For 13 crystals of space group I-4m2 that contain tellurium, the lattice parameter a and elastic constant C13 were calculated with Stillinger-Weber in LAMMPS 22 Jul 2025. The results follow.

| crystal | a (Å) | C13 (GPa) |
|---|---|---|
| Cd2HgTe3 | 4.58 | 33.3 |
| Cd5Te4Se | 4.51 | 33.4 |
| Cd3Te2Se | 4.47 | 34.1 |
| ZnCd2Te3 | 4.49 | 34.4 |
| CdHg4Te5 | 4.57 | 34.6 |
| Hg5Te4Se | 4.51 | 36.5 |
| Zn3Hg2Te5 | 4.40 | 37.8 |
| Zn2HgTe3 | 4.39 | 38.0 |
| Hg5TeSe2S2 | 4.27 | 46.0 |
| Zn3Te2Se | 4.20 | 51.5 |
| Zn3TeSe2 | 4.11 | 54.7 |
| Zn5TeSe2S2 | 4.02 | 65.1 |
| Zn5TeS4 | 3.96 | 67.6 |

Zn5TeS4 shows the highest elastic constant C13 of the set, 67.6 GPa, and Cd2HgTe3 the lowest, 33.3 GPa. Crystals with a larger lattice parameter a tend to have a lower elastic constant C13. The trend does not hold for Hg5Te4Se against Cd3Te2Se. Although Hg5Te4Se has a larger lattice parameter a, 4.51 Å compared with 4.47 Å, its elastic constant C13 of 36.5 GPa is higher than the 34.1 GPa of Cd3Te2Se.